Computed maximum zone-centre phonon frequency without LO shift, lattice parameter a and minimum optical phonon frequency for crystals of space group I-42m that contain sulfur

The table below gives the maximum zone-centre phonon frequency without LO shift, lattice parameter a and minimum optical phonon frequency of 11 crystals of space group I-42m that contain sulfur. All values were obtained from PET-MAD-S 1.6 calculations carried out in UPET 0.3.1.

| crystal | max. phonon at Γ, no LO shift (cm⁻¹) | a (Å) | min. optical phonon at Γ (cm⁻¹) |
|---|---|---|---|
| CdAu2SiS4 | 469.82 | 5.5998 | -55 |
| ZnAu2SnS4 | 309.26 | 5.4595 | -54 |
| Mg2GaAuS4 | 354.14 | 5.7038 | -46 |
| K2CdSiS4 | 517.95 | 5.5679 | 52 |
| Na2SrPbS4 | 305.76 | 7.3535 | 58 |
| TaCu3S4 | 393.85 | 5.3120 | 61 |
| TiZnCu2S4 | 391.01 | 5.3399 | 73 |
| Zn2InCuS4 | 327.55 | 5.4514 | 77 |
| Be2InCuS4 | 562.37 | 5.1309 | 106 |
| Be2GaCuS4 | 563.32 | 5.0822 | 118 |
| Be2AlCuS4 | 565.90 | 5.0615 | 118 |

Values of the lattice parameter a range from 5.0615 Å for Be2AlCuS4 to 7.3535 Å for Na2SrPbS4. A higher minimum optical phonon frequency is, on the whole, accompanied by a smaller lattice parameter a. This tendency is not without exceptions. Na2SrPbS4 has a higher minimum optical phonon frequency than ZnAu2SnS4 (58 cm⁻¹ against -54 cm⁻¹), yet its lattice parameter a is larger (7.3535 Å against 5.4595 Å). In the series Be2AlCuS4 5.0615 Å, Be2GaCuS4 5.0822 Å, Be2InCuS4 5.1309 Å, in which a single element is replaced by the next one down its group, the lattice parameter a increases at each step.

By convention, imaginary phonon frequencies are reported here as negative numbers, and their appearance signals that the structure is not stable in this form.